The following table holds calculated values. It gives the distance to the site's neighbours and change in volume per atom for 14 point defects in crystals that contain titanium. The calculations used PET-OMat-S in UPET.

<table>
<tr><th>crystal</th><th>crystal structure</th><th>defect</th><th>mean distance to neighbours (Å)</th><th>change in volume (%)</th></tr>
<tr><td>TiSn3S8</td><td>R-3m</td><td>12.5% I</td><td>3.08</td><td>8.678</td></tr>
<tr><td>ZrHfTi2O8</td><td>Imm2</td><td>Bi-doped, cell of 36 atoms</td><td>2.23</td><td>3.537</td></tr>
<tr><td>TiNiSi</td><td>half-Heusler</td><td>Rh-doped, cell of 24 atoms</td><td>2.47</td><td>1.980</td></tr>
<tr><td>TiTaMo2Si8</td><td>C222</td><td>12.5% Ga</td><td>2.69</td><td>1.563</td></tr>
<tr><td>BaSrTi2O6</td><td>Cm</td><td>8.33% N</td><td>2.04</td><td>0.713</td></tr>
<tr><td>Ti4AlN3</td><td>P6_3/mmc</td><td>16.7% O</td><td>2.22</td><td>0.547</td></tr>
<tr><td>TiNiSn</td><td>half-Heusler</td><td>Nb-doped, cell of 24 atoms</td><td>2.57</td><td>0.311</td></tr>
<tr><td>ZrTiN2</td><td>Amm2</td><td>Mo-doped, cell of 24 atoms</td><td>2.25</td><td>0.219</td></tr>
<tr><td>ZrTiSi2</td><td>Pmn2_1</td><td>25% Ta</td><td>2.67</td><td>0.103</td></tr>
<tr><td>HfTiN2</td><td>P4/mmm</td><td>H-doped, +2% biaxial strain in the (001) plane, cell of 32 atoms</td><td>2.23</td><td>-0.042</td></tr>
<tr><td>BaTiSe3</td><td>P3m1</td><td>16.7% As</td><td>3.08</td><td>-0.088</td></tr>
<tr><td>TiSiC2</td><td>P3m1</td><td>4.17% N</td><td>1.97</td><td>-0.514</td></tr>
<tr><td>Ti</td><td>hcp</td><td>Ru-doped, cell of 36 atoms</td><td>2.88</td><td>-0.879</td></tr>
<tr><td>Ti3Au</td><td>Pm-3n</td><td>25% Ni</td><td>2.79</td><td>-2.366</td></tr>
</table>

In this table, the distance to the site's neighbours and the change in volume per atom show no clear relation. The mean distance to the site's neighbours is 2.23 Å for the 3 crystals that contain nitrogen. It is 2.59 Å for all other crystals.